## Crystals that contain oxygen: computed band gaps

The table lists band gaps for 15 crystals that contain oxygen, calculated at the PBE+D3 level with CP2K. All crystal structures are those relaxed with PBE+D3(BJ) before the present runs. Mean atomic masses are taken from the formulas, not from the calculations.

| crystal | mean atomic mass (u) | band gap (eV) |
|---|---|---|
| LiH3CO3 (Pna2_1) | 8.75 | 5.3 |
| LiSiH3O3 (Pna2_1) | 10.76 | 4.7 |
| LiGeH3O3 (Pna2_1) | 16.32 | 3.5 |
| Al2AsPO8 (P222) | 23.99 | 3.4 |
| ZnI2O6 (P3) | 46.13 | 2.8 |
| AlGaO3 (R3m) | 28.94 | 1.9 |
| BiIO (P4/nmm) | 117.29 | 1.7 |
| CdPb3O4 (P4mm) | 99.75 | 1.3 |
| Hg2GeO4 (Fddd) | 76.83 | 0.9 |
| Zn3In2O6 (P3m1) | 47.43 | 0.6 |
| Sr2CuI2O2 (I4/mmm) | 74.94 | 0.0 |
| InCuO2 (P4mm) | 52.59 | 0.0 |
| Au2Hg2O5 (P-3m1) | 97.23 | 0.0 |
| InAuO2 (P4mm) | 85.95 | 0.0 |
| SnO (P4/nmm) | 67.35 | 0.0 |

Where the mean atomic mass is higher, the band gap is mostly smaller. The tendency does not hold for BiIO and InCuO2. With a higher mean atomic mass (117.29 u against 52.59 u), BiIO still has a larger band gap (1.7 eV against 0.0 eV).